Calculated formation energy and volume per atom of crystals that contain cobalt

The table lists the formation energy and volume per atom of 18 crystals that contain cobalt, which we calculate with PBE in VASP. The formula alone gives the mean atomic mass, so this column is not a calculated result.

| crystal | formation energy (eV/atom) | volume per atom (Å³) | mean atomic mass (u) |
|---|---|---|---|
| CoPtTe2 (P-3m1) | -0.12 | 19.91 | 127.30 |
| FeCo3Pt3Mo (Pmm2) | -0.12 | 13.42 | 114.23 |
| HoCoNiSb2 (P4/nmm) | -0.47 | 19.32 | 105.22 |
| Y2CoBiAs (P6_3/mmc) | -0.75 | 23.17 | 104.13 |
| Tb13Mg7Co4 (R3m) | -0.13 | 25.45 | 103.00 |
| Sm2Co3Ge (P6_3/mmc) | -0.29 | 16.33 | 91.69 |
| LaGa4Co (Pmma) | -0.49 | 18.31 | 79.46 |
| CoNiPd (I4mm) | 0.03 | 12.49 | 74.68 |
| Co4Ni3Mo (P-4m2) | 0.01 | 11.31 | 63.47 |
| MnCoGe (Pnma) | -0.18 | 13.00 | 62.17 |
| CoCu (P4/nmm) | 0.09 | 11.47 | 61.24 |
| Al8CoCuPt2 (Cmmm) | -0.42 | 16.78 | 60.71 |
| PrCo2C2 (Fddd) | -0.10 | 11.89 | 56.56 |
| AlCoCu2 (P4/mmm) | 0.00 | 12.29 | 53.25 |
| Na2CoNiAs2 (P-4m2) | -0.34 | 18.13 | 52.24 |
| Al4Ga3Co3 (Im-3m) | -0.25 | 14.98 | 49.39 |
| Co2Ni2RuSi10 (R-3m) | -0.40 | 13.43 | 41.14 |
| TiCoNiSi6 (P3m1) | -0.38 | 14.23 | 37.11 |

The formation energy ranges from -0.75 eV/atom for Y2CoBiAs to 0.09 eV/atom for CoCu. The volume per atom tends to fall as the formation energy rises: where the formation energy is higher, the volume per atom is mostly smaller. The tendency does not hold for CoPtTe2 and Co2Ni2RuSi10. Although CoPtTe2 has the higher formation energy of the two, -0.12 eV/atom against -0.40 eV/atom, its volume per atom of 19.91 Å³ is larger than the 13.43 Å³ of Co2Ni2RuSi10.